The table lists the substitution energy, change in volume per atom and maximum atomic spin moment of 10 silicon-doped crystals that contain oxygen. All values were calculated with PBEsol in the unnamed plane-wave code.

| crystal | crystal structure | defect | substitution energy (eV) | change in volume (%) | max. spin moment of an atom (μB) |
|---|---|---|---|---|---|
| CaFeP2O7 | P-1 | Si-doped, cell of 44 atoms | -1.342 | 0.4 | 3.510 |
| CaO | rock salt | Si-doped, cell of 32 atoms | 10.617 | 5.9 | 0.841 |
| BaTiO3 | R3m | Si-doped, cell of 35 atoms | 9.773 | 5.5 | 0.627 |
| SrTiO3 | I4/mcm | Si-doped, cell of 40 atoms | 10.345 | 5.0 | 0.580 |
| Al2CuO4 | spinel | Si-doped, cell of 28 atoms | -0.304 | -0.6 | 0.534 |
| Li2PNO2 | Cmc2_1 | Si-doped, cell of 36 atoms | 1.304 | 1.5 | 0.202 |
| TaNbAl2N4O2 | P1 | Si-doped, cell of 30 atoms | 5.149 | 3.6 | 0.193 |
| KNa2AsO4 | I-42m | Si-doped, cell of 32 atoms | -1.799 | -0.5 | 0.184 |
| NaNO3 | R-3c | Si-doped, cell of 30 atoms | -3.069 | 3.2 | 0.171 |
| Sc2AlGaO6 | R3 | Si-doped, cell of 40 atoms | 0.161 | -1.0 | 0.069 |

In most pairs of crystals, the one with the larger change in volume per atom also had the higher substitution energy. An example that did not follow was Si-doped NaNO3 against Si-doped Sc2AlGaO6. The change in volume per atom was 3.2 % for Si-doped NaNO3 and -1.0 % for Si-doped Sc2AlGaO6, yet the substitution energy of Si-doped NaNO3 (-3.069 eV) was lower than that of Si-doped Sc2AlGaO6 (0.161 eV).

Each defect was neutral, and its energy was referenced to the pure elements with which atoms were exchanged.